For each of 10 crystals with the wurtzite structure, the table gives the transverse speed of sound, lattice parameter c and elastic constant C44 as calculated with PBE+D3(BJ) in GPAW.

| crystal | transverse speed of sound (km/s) | c (Å) | C44 (GPa) |
|---|---|---|---|
| CuCl | 1.386 | 6.29 | 7.68 |
| CuBr | 1.370 | 6.58 | 8.40 |
| CdTe | 1.469 | 7.53 | 10.46 |
| CuI | 1.531 | 6.98 | 11.26 |
| CdSe | 1.562 | 7.05 | 11.60 |
| CdS | 1.817 | 6.74 | 13.67 |
| ZnSe | 2.246 | 6.56 | 22.11 |
| ZnO | 2.638 | 5.26 | 34.76 |
| CuH | 2.255 | 4.50 | 36.19 |
| BN | 10.590 | 4.20 | 337.65 |

Where the transverse speed of sound is higher, the elastic constant C44 is mostly higher too. Compare CuCl with CuBr: the transverse speed of sound is 1.386 km/s against 1.370 km/s, so higher for CuCl, while the elastic constant C44 of CuCl is lower, 7.68 GPa against 8.40 GPa. Down one group of the periodic table, the elastic constant C44 increases step by step: CuCl 7.68 GPa, CuBr 8.40 GPa, CuI 11.26 GPa. The elastic constant C44 of BN is the highest in the table, at 337.65 GPa, and that of CuCl the lowest, at 7.68 GPa.